### Crystals with the rock-salt structure that contain bismuth, with calculated mean nearest-neighbour distance, density and maximum zone-centre phonon frequency without LO shift

Listed below are 7 crystals with the rock-salt structure that contain bismuth together with their mean nearest-neighbour distance, density and maximum zone-centre phonon frequency without LO shift. The values come from PBE calculations performed in VASP 6.6.1. The mean atomic mass is not a calculated result but follows directly from the chemical formula.

| crystal | mean atomic mass (u) | mean nearest-neighbour distance (Å) | density (g/cm³) | max. phonon at Γ, no LO shift (cm⁻¹) |
|---|---|---|---|---|
| PbBi | 208 | 3.2677 | 9.903 | 62.8 |
| SnBi | 164 | 3.1853 | 8.418 | 73.6 |
| BiTe | 168 | 3.2522 | 8.124 | 89.2 |
| LaBi | 174 | 3.3279 | 7.837 | 101.5 |
| GaBi | 139 | 3.0009 | 8.563 | 104.7 |
| YBi | 149 | 3.1650 | 7.801 | 137.6 |
| ScBi | 127 | 3.0165 | 7.681 | 182.6 |

Crystals with a higher mean atomic mass tend to have a larger mean nearest-neighbour distance as well, although the trend is not without exceptions. A case that does not fit is the comparison of PbBi (mean atomic mass 208 u, mean nearest-neighbour distance 3.2677 Å) with LaBi (mean atomic mass 174 u, mean nearest-neighbour distance 3.3279 Å), where the higher mean atomic mass is accompanied by a smaller mean nearest-neighbour distance. Of all entries, LaBi shows the largest mean nearest-neighbour distance (3.3279 Å). At the other end stands GaBi, with 3.0009 Å. Going down the group, the mean nearest-neighbour distance grows with every step (ScBi 3.0165 Å, YBi 3.1650 Å, LaBi 3.3279 Å).